## Crystals of space group I-42d: formation energy, mean nearest-neighbour distance, density and lattice parameter c

The table lists formation energy, mean nearest-neighbour distance, density and lattice parameter c for 10 crystals of space group I-42d, calculated with mBEEF in VASP.

| crystal | formation energy (eV/atom) | mean nearest-neighbour distance (Å) | density (g/cm³) | c (Å) |
|---|---|---|---|---|
| ZnGeSb2 | -0.03 | 2.640 | 5.554 | 12.1056 |
| CdSiSb2 | 0.03 | 2.645 | 5.312 | 12.0576 |
| SiSnAs2 | 0.13 | 2.492 | 5.069 | 8.5471 |
| Ga2GeSe | -0.28 | 2.463 | 5.063 | 11.6348 |
| CdZnS2 | -0.82 | 2.405 | 4.443 | 11.2463 |
| LiGaSe2 | -1.02 | 2.451 | 4.162 | 10.9275 |
| ZnGeP2 | -0.25 | 2.338 | 4.156 | 10.6911 |
| MgSiAs2 | -0.42 | 2.419 | 3.606 | 10.7577 |
| ZnBeS2 | -1.03 | 2.176 | 3.389 | 10.1236 |
| GaAlP2 | -0.62 | 2.366 | 3.224 | 10.8940 |

In most pairs of crystals, the one with the higher density also has the larger mean nearest-neighbour distance. The comparison of ZnGeSb2 with CdSiSb2 runs against the tendency: the density of ZnGeSb2 is higher (5.554 g/cm³ against 5.312 g/cm³), whereas its mean nearest-neighbour distance is smaller (2.640 Å against 2.645 Å). In mean nearest-neighbour distance, the table spans from ZnBeS2, at 2.176 Å, up to CdSiSb2, at 2.645 Å.